## Computed Debye temperature and minimum direct gap of crystals that contain antimony

For 9 crystals that contain antimony, the table gives the Debye temperature and minimum direct gap as calculated with rev-vdW-DF2. The calculations were run in CP2K 2026.2.

| crystal | structure | elastic Debye temperature (K) | minimum direct gap (eV) |
|---|---|---|---|
| BaLiSb | P-6m2 | 224 | 0.608 |
| K2Pb2SbP | P3m1 | 158 | 0.418 |
| BaMg2Sb2 | P-3m1 | 243 | 1.250 |
| Al3SbAs2 | Imm2 | 345 | 1.202 |
| ScNiSb | half-Heusler | 393 | 1.248 |
| BSb | zinc blende | 466 | 2.646 |
| ScPtSb | half-Heusler | 287 | 0.617 |
| K2Sn2SbP | P3m1 | 205 | 0.309 |
| AlSb | zinc blende | 282 | 1.305 |

BSb has the highest Debye temperature in the table, 466 K, and K2Pb2SbP the lowest, 158 K. There is a general tendency for the Debye temperature and the minimum direct gap to rise together, though not in every case. Al3SbAs2 and BaMg2Sb2 go against this. The Debye temperature of Al3SbAs2 is higher (345 K against 243 K), but its minimum direct gap is smaller than that of BaMg2Sb2 (1.202 eV against 1.250 eV). The same happens with ScNiSb and AlSb. Although ScNiSb has a higher Debye temperature than AlSb (393 K versus 282 K), it has a minimum direct gap of 1.248 eV, which is smaller than the 1.305 eV found for AlSb.